# Computed Poisson's ratio and elastic constant C12 for crystals that contain tellurium

Using SIESTA with PBE, we computed the Poisson's ratio and elastic constant C12 of 8 crystals that contain tellurium, and the table reports the results.

```
crystal   structure  Poisson's ratio  C12 (GPa)
MgCd2Te3      I-4m2            0.351         23
CdTe       wurtzite            0.351         32
Cd2TeSe       P-4m2            0.348         26
AlAgTe2       I-42d            0.346         43
LaTe      rock salt            0.343         15
Zn2TeSe       P-4m2            0.306         24
Cs2TeI6       Fm-3m            0.300         11
SnTe      rock salt            0.232          5
```

In general, the Poisson's ratio is higher where the elastic constant C12 is higher, with some exceptions. An example that departs from the trend is AlAgTe2. Its elastic constant C12 of 43 GPa lies above the 23 GPa of MgCd2Te3, yet its Poisson's ratio is lower: 0.346 against 0.351. A mean Poisson's ratio of 0.350 is found for the 3 crystals that contain cadmium, compared with 0.305 for the rest.